Table of density and volume per atom for crystals that contain zinc

Calculations with PBE in VASP give the density and volume per atom of the 12 crystals that contain zinc shown in the table. Note on the columns: the mean atomic mass is obtained from the formula, not from the calculations.

| crystal | structure | density (g/cm³) | mean atomic mass (u) | volume per atom (Å³) |
|---|---|---|---|---|
| Sr3Zn2H | P6/mmm | 3.8 | 65.8 | 29.05 |
| ZnW2 | cubic Laves | 13.7 | 144.4 | 17.53 |
| MgZn2O3 | I-4m2 | 4.6 | 33.8 | 12.32 |
| MgZn2O3 | R-3m | 4.8 | 33.8 | 11.73 |
| ZnBe3Te4 | P1 | 5.1 | 75.4 | 24.41 |
| ZnCd3Se2S2 | P6/mmm | 5.2 | 78.1 | 25.10 |
| ZnTl2 | I4mm | 9.1 | 158.0 | 28.80 |
| Mg2ZnTeS2 | P4/mmm | 3.7 | 51.0 | 23.16 |
| ZnSnN2 | P3m1 | 7.0 | 53.0 | 12.61 |
| TiZn3N3 | P-62m | 3.2 | 40.9 | 21.24 |
| ZnSe2 | Pnnm | 5.6 | 74.4 | 22.24 |
| KZnF3 | cubic perovskite | 3.8 | 32.3 | 14.10 |

- As a rule, though not without exception, a crystal with a higher mean atomic mass also has a larger volume per atom.
- The trend does not hold for every pair. ZnW2 has the higher mean atomic mass (144.4 u against 65.8 u), yet its volume per atom is smaller than that of Sr3Zn2H (17.53 Å³ against 29.05 Å³).
- Averaged over the 3 crystals that contain magnesium, the volume per atom is 15.74 Å³, compared with 21.68 Å³ for the remaining crystals.
- At one end of the volume per atom range stands Sr3Zn2H with 29.05 Å³. At the other end stands MgZn2O3 (R-3m) with 11.73 Å³.